Hydrogen-doped crystals: calculated distance to the site's neighbours and substitution energy

Below are the calculated distance to the site's neighbours and substitution energy of 14 hydrogen-doped crystals. All values come from SevenNet-0 calculations in SevenNet.

| crystal | crystal structure | defect | mean distance to neighbours (Å) | substitution energy (eV) |
|---|---|---|---|---|
| Mg2ZnO3 | I4/mmm | H-doped, cell of 30 atoms | 2.13 | 4.29 |
| Mg2Zn3CdO6 | P3m1 | H-doped, cell of 36 atoms | 2.08 | 4.49 |
| SiC | Pmm2 | H-doped, +2.4% biaxial strain in the (010) plane, cell of 32 atoms | 2.05 | -0.07 |
| Hf2CN | P2/m | H-doped, cell of 24 atoms | 2.38 | 2.92 |
| ZrO2 | P4_2/nmc | H-doped, cell of 24 atoms | 2.09 | 4.68 |
| In2SiGeO7 | Cm | H-doped, cell of 33 atoms | 1.91 | 3.55 |
| OsO3 | ReO3 type | H-doped, cell of 32 atoms | 1.93 | 1.03 |
| Hf2TiSnO8 | P2 | H-doped, cell of 48 atoms | 2.13 | 3.89 |
| TiO2 | C222_1 | H-doped, cell of 36 atoms | 1.80 | 4.93 |
| SiO2 | I-42d | H-doped, cell of 24 atoms | 1.59 | 6.14 |
| LiNbO3 | R-3 | H-doped, cell of 40 atoms | 2.32 | 3.38 |
| Al2CuAgO4 | P-6m2 | H-doped, cell of 32 atoms | 1.99 | 3.99 |
| SrSnF4 | R-3m | H-doped, cell of 24 atoms | 2.44 | 4.53 |
| ThO2 | fluorite | H-doped, cell of 24 atoms | 2.46 | 5.13 |

For these crystals, the distance to the site's neighbours and the substitution energy appear unrelated. The mean substitution energy is 4.14 eV for the 11 crystals that contain oxygen and 2.46 eV for all others. With nearly equal distance to the site's neighbours, 2.08 Å for H-doped Mg2Zn3CdO6 and 2.05 Å for H-doped SiC, the two crystals still differ clearly in substitution energy, 4.49 eV compared with -0.07 eV. H-doped SiO2 shows the highest substitution energy in the table, 6.14 eV, while H-doped SiC shows the lowest, -0.07 eV.